Densities of states near the Fermi level of crystals of two elements

Here are 17 crystals of two elements. Their densities of states near the Fermi level were calculated with LDA in GPAW. Relaxation was done separately, with r2SCAN. The mean atomic mass column is taken from the formula, not calculated.

\begin{tabular}{lrr}
\hline
crystal & mean atomic mass (u) & DOS within 0.2 eV of the Fermi level (states/eV per atom) \\
\hline
RhPb2 (I4/mcm) & 172.44 & 0.555 \\
Rh2Ir (Immm) & 132.68 & 1.126 \\
AgSn (CsCl type) & 113.29 & 0.371 \\
GeSn7 (Cm) & 112.95 & 0.092 \\
Ag3Sn (P6\_3/mmc) & 110.58 & 0.270 \\
InAg3 (Cu3Au type) & 109.61 & 0.300 \\
Ge3Pb (P3m1) & 106.27 & 0.336 \\
TaN (wurtzite) & 97.48 & 0.223 \\
GeSn (I-4m2) & 95.67 & 0.124 \\
TaNi3 (Pmmn) & 89.26 & 0.619 \\
ZnAg (CsCl type) & 86.62 & 0.243 \\
IrO2 (rutile) & 74.74 & 0.476 \\
BaSi2 (P6/mmm) & 64.50 & 0.591 \\
LuAl3 (P6\_3/mmc) & 63.98 & 0.362 \\
Co7Ni (Pmm2) & 58.90 & 0.857 \\
AlCu (P-1) & 45.26 & 0.214 \\
AlNi (C2/m) & 42.84 & 0.512 \\
\hline
\end{tabular}

I see no consistent link between the density of states near the Fermi level and the mean atomic mass in these data. The highest density of states near the Fermi level belongs to Rh2Ir (1.126 states/eV per atom) and the lowest to GeSn7 (0.092 states/eV per atom). The density of states near the Fermi level averages 0.184 states/eV per atom over the 3 crystals that contain germanium and 0.480 states/eV per atom over the rest.